The ionisation energy and surface energy in the following table are calculated values. They were obtained with PBEsol in GPAW for 16 films with (001) faces.

| crystal | crystal structure | film | ionisation energy (eV) | surface energy (J/m²) |
|---|---|---|---|---|
| YInN2(001) | I4_1/amd | 11.6 Å | 3.8 | 1.1 |
| Mg6SiSn2(001) | Immm | 14.0 Å | 3.9 | 0.7 |
| Na2S(001) | Pnma | 16.6 Å | 3.9 | 0.4 |
| TiWO4(001) | P2_1/c | 4.9 Å | 4.8 | 1.0 |
| Co2SbAsSe2(001) | P2_1 | 11.6 Å | 4.8 | 1.1 |
| RhSbS(001) | P2_13 | 9.0 Å | 4.9 | 1.1 |
| InSe(001) | Pnnm | 6.2 Å | 5.4 | 0.6 |
| SnF2(001) | P2_12_12_1 | 16.5 Å | 5.7 | 0.2 |
| KF(001) | rock salt | 10.6 Å | 6.1 | 0.2 |
| CaTiO3(001) | Pnma | 10.7 Å | 6.2 | 1.1 |
| SnSO(001) | P2_13 | 11.5 Å | 6.2 | 0.7 |
| PbF2(001) | P2_12_12_1 | 8.0 Å | 6.5 | 0.3 |
| ScTaO4(001) | C2/m | 6.5 Å | 6.7 | 0.7 |
| NaF(001) | rock salt | 6.9 Å | 6.8 | 0.3 |
| LuNbO4(001) | P2/c | 10.4 Å | 7.3 | 1.0 |
| AlPO4(001) | P2_1 | 13.4 Å | 7.8 | 0.8 |

The surface energy does not follow the ionisation energy in any clear way here. On average, the ionisation energy is 6.5 eV for the 6 crystals that contain oxygen. For the remaining crystals it is 5.2 eV.